We report here the maximum gap near the Fermi level and substitution energy of 6 point defects in crystals that contain silicon, as calculated at the r2SCAN level in the unnamed code.

| crystal | crystal structure | defect | max. gap near the Fermi level (eV) | substitution energy (eV) |
|---|---|---|---|---|
| SiC | P6_3mc | Ge-doped, cell of 48 atoms | 0.5 | 5.21 |
| SiO2 | P4_2/mnm | C-doped, cell of 48 atoms | 3.5 | 9.10 |
| VCoSi | half-Heusler | Fe-doped, cell of 48 atoms | 0.7 | 1.23 |
| CdCu2SiS4 | Pmn2_1 | Cl-doped, cell of 32 atoms | 1.2 | 1.81 |
| SiGe4SnN8 | I-4 | Al-doped, cell of 28 atoms | 2.1 | -1.47 |
| HfSiC2 | Cm | Nb-doped, −1.5% biaxial strain in the (11-20) plane, cell of 32 atoms | 0.9 | 0.72 |

We find no evident correlation between the substitution energy and the maximum gap near the Fermi level across these crystals. Values of the maximum gap near the Fermi level range from 0.5 eV for Ge-doped SiC to 3.5 eV for C-doped SiO2. Only neutral defects are considered, and atoms are taken from or returned to the pure elements.